## Ionisation energy and surface energy of films with (010) faces that contain oxygen

For 12 films with (010) faces that contain oxygen, ionisation energy and surface energy were calculated with r2SCAN using VASP. The results are given below.

| crystal | crystal structure | film | ionisation energy (eV) | surface energy (J/m²) |
|---|---|---|---|---|
| ScOF(010) | P2_1/c | 7.7 Å | 3.98 | 2.216 |
| ScIn2Cu3O6(010) | C2/m | 14.8 Å | 4.30 | 1.068 |
| Nb2O5(010) | Pmmn | 6.5 Å | 6.08 | 0.809 |
| TiO2(010) | Pbcn | 8.4 Å | 7.47 | 1.134 |
| YNbO4(010) | Imm2 | 9.9 Å | 6.96 | 0.806 |
| NbVO5(010) | Cm | 3.7 Å | 7.15 | 0.586 |
| Al2SiGeO7(010) | Cm | 11.8 Å | 7.38 | 1.907 |
| ScTaO4(010) | P-1 | 15.3 Å | 3.77 | 2.091 |
| HfO2(010) | Pca2_1 | 5.0 Å | 7.52 | 1.949 |
| SnSiO4(010) | Cmmm | 12.9 Å | 7.56 | 1.417 |
| HfVO4(010) | Cmmm | 6.6 Å | 5.37 | 0.787 |
| V2Mn2O7(010) | C2/m | 8.5 Å | 5.28 | 0.764 |

The values of ionisation energy and surface energy in the table are not related in a clear way. The 3 crystals that contain vanadium have a mean surface energy of 0.712 J/m². The others have a mean of 1.489 J/m². A close match in ionisation energy between TiO2(010) and HfO2(010) (7.47 eV, 7.52 eV) is accompanied by a clear difference in surface energy (1.134 J/m², 1.949 J/m²).